Results of a calculation of density, mean nearest-neighbour distance and formation energy for crystals of two elements

The following table gives calculated values of density, mean nearest-neighbour distance and formation energy for 18 crystals of two elements. The calculations were carried out in the unnamed code at the PBEsol level.

| crystal | structure | density (g/cm³) | mean nearest-neighbour distance (Å) | formation energy (eV/atom) |
|---|---|---|---|---|
| SrY | Cmmm | 3.8 | 3.6333 | 0.25 |
| InSb | Pmna | 7.2 | 3.0011 | 0.07 |
| ThSi2 | fluorite | 6.3 | 2.9100 | 0.21 |
| CaAu5 | F-43m | 14.8 | 2.8818 | -0.40 |
| Al7Sn | P4/mmm | 3.6 | 2.8539 | 0.07 |
| TaPd | P4/nmm | 14.8 | 2.6845 | -0.38 |
| Cu2Sn | cubic Laves | 9.0 | 2.6660 | 0.02 |
| Rh2Sn | Pnma | 11.6 | 2.6466 | -0.38 |
| Al2W | P6_222 | 8.7 | 2.6418 | -0.01 |
| Mg2Ni | P6_222 | 3.6 | 2.6170 | -0.15 |
| ZrCu | Cmcm | 7.6 | 2.6153 | -0.15 |
| In2Se3 | P6_1 | 5.4 | 2.5875 | -0.49 |
| Al6Se7 | P2_1/m | 4.4 | 2.5270 | -0.65 |
| Pt2Si | Pnma | 16.0 | 2.3600 | -0.66 |
| V8N | P4_2/mnm | 6.4 | 2.1813 | -0.38 |
| MgO | R3m | 2.8 | 1.9772 | -2.64 |
| VH2 | fluorite | 4.9 | 1.8031 | -0.31 |
| SiO2 | P6_422 | 2.4 | 1.6154 | -2.84 |

At the upper end of the mean nearest-neighbour distance values stands SrY with 3.6333 Å, and at the lower end stands SiO2 with 1.6154 Å. As a rule, though not without exceptions, the crystals with a larger mean nearest-neighbour distance are also those with a higher formation energy.

An exception to the trend appears when CaAu5 is compared with Mg2Ni. The mean nearest-neighbour distance of CaAu5, 2.8818 Å, is larger than that of Mg2Ni, 2.6170 Å, and still its formation energy is lower, -0.40 eV/atom against -0.15 eV/atom. In the results for In2Se3 and VH2, the expected ordering is broken once more, as the formation energy of In2Se3, -0.49 eV/atom, is lower than the -0.31 eV/atom of VH2, even though In2Se3 has the larger mean nearest-neighbour distance, with 2.5875 Å compared with 1.8031 Å.